Lattice parameter a and density: calculated values for crystals with the zinc-blende structure

The 7 crystals with the zinc-blende structure in this table are compared by lattice parameter a and density. The calculations used r2SCAN+D3(BJ) and were run in VASP. No calculation is involved in the mean atomic mass, which follows from the composition given by the formula.

```
crystal   a (Å)  density (g/cm³)  mean atomic mass (u)
PtSe     5.6164            10.27                 137.0
TiAs     5.7113             4.38                  61.4
BeTe     5.6273             5.09                  68.3
InAs     6.0793             5.61                  94.9
HgTe     6.5369             7.80                 164.1
GaF      5.6159             3.33                  44.4
MgO      4.5374             2.87                  20.2
```

HgTe has the largest lattice parameter a in the table (6.5369 Å). The smallest lattice parameter a is found for MgO (4.5374 Å). Sorted by mean atomic mass, the crystals fall roughly into the same order by lattice parameter a. A higher mean atomic mass usually comes with a larger lattice parameter a. The tendency does not hold for PtSe and TiAs. The mean atomic mass of PtSe, 137.0 u, is higher than that of TiAs, 61.4 u, but its lattice parameter a, 5.6164 Å, is smaller than the 5.7113 Å of TiAs.